What follows is a table of minimum direct gaps for 7 crystals that contain magnesium, computed with optB88-vdW in Quantum ESPRESSO. The crystal structures had been relaxed with PBE before these calculations. Unlike the other columns, the mean atomic mass follows from the formula alone.

```json
[
  {"crystal": "MgZn5O6 (Cm)", "mean atomic mass (u)": 37.3, "minimum direct gap (eV)": 1.1},
  {"crystal": "MgZn3O4 (P3m1)", "mean atomic mass (u)": 35.6, "minimum direct gap (eV)": 1.2},
  {"crystal": "MgZnSeS (P3m1)", "mean atomic mass (u)": 50.2, "minimum direct gap (eV)": 1.5},
  {"crystal": "Mg4CdTe5 (R3m)", "mean atomic mass (u)": 84.8, "minimum direct gap (eV)": 1.6},
  {"crystal": "Mg4CdSe5 (R3m)", "mean atomic mass (u)": 60.4, "minimum direct gap (eV)": 1.6},
  {"crystal": "Mg4CdS5 (R3m)", "mean atomic mass (u)": 37.0, "minimum direct gap (eV)": 2.2},
  {"crystal": "Mg3Se2S (P3m1)", "mean atomic mass (u)": 43.8, "minimum direct gap (eV)": 2.6}
]
```

- No clear trend links minimum direct gap to mean atomic mass in this set.
- The largest minimum direct gap in the table belongs to Mg3Se2S at 2.6 eV, and the smallest to MgZn5O6 at 1.1 eV.
- For the 3 entries that contain zinc, the mean minimum direct gap comes to 1.3 eV. The remaining crystals average 2.0 eV.